This table covers 9 crystals of space group R-3m. Their band gap and effective electron mass come from LDA calculations run in Quantum ESPRESSO 7.5. Structures come from a prior relaxation with PBE. The mean atomic mass column is derived from each formula rather than computed.

| crystal | mean atomic mass (u) | band gap (eV) | electron mass (mₑ) |
|---|---|---|---|
| Li4SeS | 23.13 | 2.82 | 0.386 |
| ZrSi5N8 | 24.55 | 1.45 | 0.473 |
| Cs2ZrZn3F12 | 43.40 | 3.60 | 0.518 |
| LiAlF4 | 18.32 | 6.13 | 0.574 |
| LiGaF4 | 25.44 | 4.12 | 0.578 |
| LiTlF4 | 47.89 | 2.30 | 0.613 |
| ScInN2 | 46.95 | 1.76 | 0.705 |
| CaPbF4 | 53.88 | 4.54 | 0.852 |
| LiSbF4 | 34.12 | 3.47 | 1.418 |

Crystals with a larger effective electron mass mostly have a higher mean atomic mass as well. Compare LiSbF4 with LiTlF4: the effective electron mass is 1.418 mₑ against 0.613 mₑ, while the mean atomic mass is 34.12 u against 47.89 u, so LiSbF4 has the lower mean atomic mass despite the larger effective electron mass. Of all entries, LiSbF4 reaches the largest effective electron mass (1.418 mₑ) and Li4SeS the smallest (0.386 mₑ).